## The densities of crystals of space group I4/mmm that contain gallium

The table lists the densities of 9 crystals of space group I4/mmm that contain gallium, calculated with PBEsol in VASP. The column of mean atomic mass is derived from the formula rather than calculated.

```
crystal,density (g/cm³),mean atomic mass (u)
SrLi2Ga2,3.7,48
SrGa4,5.9,73
GaIn3,7.3,104
Ga2Cu2Se3S,6.5,67
Mg3Ga,2.9,36
Zn2Ga,7.3,67
Sc3Ga2N5,5.4,34
GaTl5Bi6,11.2,195
Mn2Ga,8.8,60
```

At the extremes of density stand GaTl5Bi6 with 11.2 g/cm³ and Mg3Ga with 2.9 g/cm³. The density and the mean atomic mass tend to increase together across the table. The tendency does not hold for Mn2Ga and SrGa4: the density of Mn2Ga is higher (8.8 g/cm³ against 5.9 g/cm³), but its mean atomic mass, 60 u, is lower than that of SrGa4, 73 u. The lower density of SrGa4 compared with Mn2Ga, despite heavier atoms, follows from the volume per atom, 20.5 Å³ against 11.3 Å³. Density being mean atomic mass divided by volume per atom, the volume difference prevails.